### Results for point defects in crystals that contain oxygen: defect formation energy and outward shift of the neighbours

We calculated the defect formation energy and outward shift of the neighbours of 16 point defects in crystals that contain oxygen. The calculations used MACE-MPA-0 and were run in MACE.

| crystal | crystal structure | defect | defect formation energy (eV) | mean outward shift of neighbours (Å) |
|---|---|---|---|---|
| HfGeO4 | I4_1/a | Hf-on-Ge antisite, cell of 24 atoms | −5.0 | 0.178 |
| CaRuPb2O6 | R-3 | Ca-on-Pb antisite, cell of 30 atoms | −3.7 | −0.041 |
| LiInO | P4/mmm | Li vacancy, cell of 23 atoms | 2.6 | 0.173 |
| MgZnO2 | P3m1 | Zn vacancy, cell of 35 atoms | 4.1 | 0.218 |
| Hf2SiGeO8 | I-4 | O vacancy (next to 1 Ge), cell of 23 atoms | 4.2 | −0.322 |
| AlGa2InO6 | Cm | O vacancy (next to 1 Ga), cell of 29 atoms | 4.2 | −0.305 |
| InGaZnO4 | R3m | O vacancy (next to 1 Ga), +0.8% biaxial strain in the (0001) plane, cell of 27 atoms | 4.6 | 0.315 |
| ZrNbO4 | P-4m2 | Zr vacancy, cell of 23 atoms | 4.9 | 0.338 |
| Mg2SiGeO6 | R3 | Ge-on-Mg antisite (site 1 of 2), cell of 40 atoms | 5.2 | 0.100 |
| Ba2CuO3 | Immm | Ba vacancy, cell of 29 atoms | 5.3 | 0.178 |
| ZnBeO2 | P3m1 | O vacancy (next to 3 Be and 1 Zn), cell of 35 atoms | 5.7 | 0.190 |
| Ba2TiNbO6 | P4/mmm | O vacancy (next to 1 Nb and 1 Ti), cell of 29 atoms | 5.9 | 0.059 |
| LaAlO3 | Imma | O vacancy (site 2 of 2), cell of 39 atoms | 6.2 | 0.130 |
| Al3InO6 | Cm | Al vacancy (site 1 of 3), cell of 29 atoms | 10.9 | 0.246 |
| LiAlO2 | R-3m | Al vacancy, cell of 27 atoms | 11.6 | 0.140 |
| BaZrO3 | cubic perovskite | Zr vacancy, cell of 39 atoms | 15.7 | 0.072 |

- The Zr vacancy in BaZrO3 has the highest defect formation energy in the table, 15.7 eV. The Hf-on-Ge antisite in HfGeO4 has the lowest, −5.0 eV.
- The defect formation energy does not follow the outward shift of the neighbours in any clear way here.
- The mean defect formation energy is 9.0 eV for the 3 crystals that contain barium, and 4.3 eV for the others.